# Density and volume per atom for crystals of space group P3m1: calculated values

The following table holds calculated values of the density and volume per atom for 10 crystals of space group P3m1. The calculations were done with PBE+D3(BJ) in VASP 6.6.1. The mean atomic mass in the table was not calculated but follows from the formula of each crystal.

```
crystal     density (g/cm³)  volume per atom (Å³)  mean atomic mass (u)
HfNbSnS6              5.181                20.742                 64.72
ZrPtS4                5.635                20.362                 69.09
TiTeSe                6.132                22.968                 84.81
CdHgAsI               6.288                33.991                128.71
ZnIn6SiN8             6.498                14.284                 55.90
VTeSe                 6.648                21.439                 85.84
V2W2Se3S5             6.688                17.935                 72.23
TaMo3Se4S4            6.697                18.865                 76.08
Nb2Te2SeS             6.703                22.791                 92.01
PtMoTeSe3             8.645                20.987                109.26
```

The volume per atom is largest for CdHgAsI (33.991 Å³) and smallest for ZnIn6SiN8 (14.284 Å³). Where the volume per atom is larger, the mean atomic mass is mostly higher too. An exception is seen with TiTeSe and PtMoTeSe3: TiTeSe has the larger volume per atom (22.968 Å³ against 20.987 Å³), yet its mean atomic mass (84.81 u) is lower than that of PtMoTeSe3 (109.26 u).